Here you find calculated mean nearest-neighbour distance and density of states near the Fermi level for 8 crystals of space group Amm2. The method is PBEsol, and the program is the unnamed code.

| crystal | mean nearest-neighbour distance (Å) | DOS within 0.2 eV of the Fermi level (states/eV per atom) |
|---|---|---|
| Al3NiCuPt | 2.523 | 0.33 |
| LaDyNi2C4 | 1.837 | 1.00 |
| Au2GeSbP | 2.438 | 0.38 |
| HfTa3CN3 | 2.183 | 0.29 |
| Ti2TaPd3Ge3 | 2.539 | 0.50 |
| Ta3WMo2 | 2.714 | 0.66 |
| Ta2Cr3CN4 | 2.075 | 0.45 |
| NiPt5SiGe3 | 2.466 | 0.41 |

In this table, mean nearest-neighbour distance and density of states near the Fermi level show no clear relation. Of all crystals in the table, LaDyNi2C4 has the highest density of states near the Fermi level (1.00 states/eV per atom). HfTa3CN3 has the lowest density of states near the Fermi level (0.29 states/eV per atom).